The Debye temperature and bulk modulus shown for the following 13 crystals of space group R-3 were obtained by calculation, with PET-OMat-S as the method and UPET as the code.

| crystal | elastic Debye temperature (K) | bulk modulus (GPa) |
|---|---|---|
| C | 2102 | 351.9 |
| MgSiO3 | 898 | 188.1 |
| MgGeO3 | 668 | 163.2 |
| MgSnO3 | 536 | 139.0 |
| La2ScFeO6 | 428 | 133.8 |
| CaMnO3 | 569 | 127.0 |
| Ni3PtAs8 | 336 | 117.0 |
| Ni5AuSn6 | 248 | 106.2 |
| CdCoC2O6 | 461 | 102.3 |
| Zr3Hf3AlSn | 263 | 98.2 |
| VCr3Te6 | 251 | 45.1 |
| CaLi3MnAs3 | 296 | 41.5 |
| Li3SbSe3 | 243 | 23.9 |

The highest Debye temperature in the table belongs to C, at 2102 K, and the lowest to Li3SbSe3, at 243 K. On the whole, the bulk modulus and the Debye temperature rise together: a higher bulk modulus mostly goes with a higher Debye temperature. One exception is Ni5AuSn6. Its bulk modulus of 106.2 GPa is higher than the 41.5 GPa of CaLi3MnAs3, but its Debye temperature, 248 K, is lower than that of CaLi3MnAs3, 296 K. A further case is Ni3PtAs8 compared with CdCoC2O6. Although Ni3PtAs8 has the higher bulk modulus (117.0 GPa versus 102.3 GPa), its Debye temperature is lower, at 336 K versus 461 K. Along the group series MgSiO3 898 K, MgGeO3 668 K, MgSnO3 536 K, the Debye temperature decreases without a break.